**Maximum shift of a host atom, defect formation energy and outward shift of the neighbours for a set of phosphorus vacancies in crystals that contain phosphorus**

The following values of maximum shift of a host atom, defect formation energy and outward shift of the neighbours were computed for 10 phosphorus vacancies in crystals that contain phosphorus. All calculations were performed with MACE-MPA-0 in MACE.

| crystal | crystal structure | defect | max. shift of a host atom (Å) | defect formation energy (eV) | mean outward shift of neighbours (Å) |
|---|---|---|---|---|---|
| ZrP | rock salt | P vacancy, cell of 31 atoms | 0.093 | 2.575 | 0.09 |
| SrCuP | P6_3/mmc | P vacancy, cell of 23 atoms | 0.344 | 3.454 | 0.34 |
| TaNbAsP | Imm2 | P vacancy, cell of 35 atoms | 0.059 | 3.841 | 0.01 |
| BP | zinc blende | P vacancy, cell of 31 atoms | 0.256 | 2.814 | 0.26 |
| Ga4InP5 | R3m | P vacancy (site 3 of 5), cell of 29 atoms | 0.516 | 2.827 | −0.34 |
| Ga2AsP | P-4m2 | P vacancy, cell of 31 atoms | 0.406 | 2.815 | −0.39 |
| BPO4 | I-4 | P vacancy, cell of 29 atoms | 0.807 | 12.014 | −0.27 |
| LaFe4P12 | Im-3 | P vacancy, cell of 33 atoms | 0.236 | 2.864 | 0.13 |
| GaAlP2 | P3m1 | P vacancy (next to 1 Al and 3 Ga), cell of 35 atoms | 0.392 | 2.976 | −0.30 |
| RuP4 | P-1 | P vacancy (site 4 of 6), cell of 29 atoms | 0.260 | 2.124 | −0.08 |

When the defect formation energy is compared with the maximum shift of a host atom, no consistent pattern is found for these crystals.